### Calculated maximum atomic spin moments of crystals that contain iron

The maximum atomic spin moments given here for 20 crystals that contain iron are calculated values, obtained with HSE06 in the unnamed plane-wave code. Relaxation of the crystal structures had been carried out with PBEsol before these calculations. The mean atomic mass follows from the composition and is therefore not a calculated result.

```json
[
  {"crystal": "BaLaFe2O6", "structure": "R32", "max. spin moment of an atom (μB)": 3.7, "mean atomic mass (u)": 48},
  {"crystal": "FeGe", "structure": "P2_13", "max. spin moment of an atom (μB)": 2.4, "mean atomic mass (u)": 64},
  {"crystal": "ZnFeCo2", "structure": "Heusler", "max. spin moment of an atom (μB)": 3.2, "mean atomic mass (u)": 60},
  {"crystal": "MnFe3", "structure": "P4/mmm", "max. spin moment of an atom (μB)": 3.3, "mean atomic mass (u)": 56},
  {"crystal": "Fe2SiGe", "structure": "P2_1", "max. spin moment of an atom (μB)": 2.3, "mean atomic mass (u)": 53},
  {"crystal": "FePb", "structure": "P2_13", "max. spin moment of an atom (μB)": 3.0, "mean atomic mass (u)": 132},
  {"crystal": "LaAl2FeO6", "structure": "I-42m", "max. spin moment of an atom (μB)": 4.0, "mean atomic mass (u)": 34},
  {"crystal": "Al3FeNi4", "structure": "Cmmm", "max. spin moment of an atom (μB)": 3.3, "mean atomic mass (u)": 46},
  {"crystal": "FePbO2", "structure": "P4/mmm", "max. spin moment of an atom (μB)": 3.4, "mean atomic mass (u)": 74},
  {"crystal": "FeCo2Si", "structure": "Heusler", "max. spin moment of an atom (μB)": 3.3, "mean atomic mass (u)": 50},
  {"crystal": "Al2InFe3Co6", "structure": "Immm", "max. spin moment of an atom (μB)": 3.2, "mean atomic mass (u)": 57},
  {"crystal": "Fe2O3", "structure": "R-3c", "max. spin moment of an atom (μB)": 0.9, "mean atomic mass (u)": 32},
  {"crystal": "FeSeO4", "structure": "Cmcm", "max. spin moment of an atom (μB)": 1.9, "mean atomic mass (u)": 33},
  {"crystal": "Fe2Ni", "structure": "antifluorite", "max. spin moment of an atom (μB)": 3.3, "mean atomic mass (u)": 57},
  {"crystal": "FeCo3Si2", "structure": "Cm", "max. spin moment of an atom (μB)": 3.2, "mean atomic mass (u)": 48},
  {"crystal": "GaFe2AgTe4", "structure": "Aem2", "max. spin moment of an atom (μB)": 3.5, "mean atomic mass (u)": 100},
  {"crystal": "Fe2RuSn3", "structure": "Imma", "max. spin moment of an atom (μB)": 3.0, "mean atomic mass (u)": 95},
  {"crystal": "Mn2FeAuO6", "structure": "R3", "max. spin moment of an atom (μB)": 3.9, "mean atomic mass (u)": 46},
  {"crystal": "Sr2Fe2Se2OF2", "structure": "I4/mmm", "max. spin moment of an atom (μB)": 3.5, "mean atomic mass (u)": 55},
  {"crystal": "FeCo3", "structure": "Cu3Au type", "max. spin moment of an atom (μB)": 3.2, "mean atomic mass (u)": 58}
]
```

With 4.0 μB, the maximum atomic spin moment of LaAl2FeO6 is the largest in the table. That of Fe2O3, 0.9 μB, is the smallest. Within this set, the mean atomic mass gives no clear indication of the maximum atomic spin moment.